### The formation energy and mean nearest-neighbour distance of crystals of space group Imm2

The table lists the formation energy and mean nearest-neighbour distance of 8 crystals of space group Imm2. The values were calculated with PBE in VASP. Unlike the other values, the mean atomic mass follows directly from the formula. Calculations of this kind do not show whether all of these crystals can be made. Some of them exist only on paper.

```
crystal    formation energy (eV/atom)  mean atomic mass (u)  mean nearest-neighbour distance (Å)
TiTaS2                          -1.12                 73.23                                 2.50
Al2CoPt                         -0.76                 76.99                                 2.52
BeCd2SeS2                       -0.65                 62.82                                 2.39
TaCrP2                          -0.60                 73.72                                 2.42
AlB3P2N2                        -0.27                 18.67                                 1.71
CdHg2Te3                        -0.26                149.40                                 2.87
KAg2AuO2                        -0.22                 80.63                                 2.21
HfSi2C3                          0.28                 45.12                                 1.84
```

Most crystals with a larger mean nearest-neighbour distance also show a higher mean atomic mass. Compare TiTaS2 and KAg2AuO2. The mean nearest-neighbour distance is 2.50 Å for TiTaS2 and 2.21 Å for KAg2AuO2. The mean atomic mass is 73.23 u for TiTaS2 and 80.63 u for KAg2AuO2. So TiTaS2 has the larger mean nearest-neighbour distance but the lower mean atomic mass. CdHg2Te3 has the largest mean nearest-neighbour distance in the table (2.87 Å). The smallest belongs to AlB3P2N2 (1.71 Å).